Below are 10 crystals that contain tantalum. For each, the volume per atom and density were calculated with r2SCAN, using VASP 6.6.1.

| crystal | structure | volume per atom (Å³) | density (g/cm³) |
|---|---|---|---|
| Ta5WN6 | Pmm2 | 10.71 | 15.149 |
| TiTa2Nb2MoN6 | P-6 | 11.13 | 9.643 |
| TaB | Cmcm | 11.26 | 14.143 |
| TaNbP2O10 | Pm | 12.85 | 4.577 |
| TaVSi4 | C2/m | 13.60 | 7.005 |
| Ta3NbC2 | Pm | 13.90 | 13.133 |
| TiTaSi4 | P2_1/m | 14.52 | 6.503 |
| Ta2PtW | P4/mmm | 16.69 | 18.429 |
| Ta3Ge5 | P4/mmm | 16.77 | 11.213 |
| ScTaS2 | P-6m2 | 20.02 | 6.015 |

Among these crystals, the volume per atom of ScTaS2 is largest, namely 20.02 Å³. That of Ta5WN6 is smallest, namely 10.71 Å³. The table gives no sign of a clear link between the volume per atom and the density. We use a simple relation. Density equals mean atomic mass over volume per atom. For mass in u and volume in Å³, a factor of 1.6605 converts the result to g/cm³.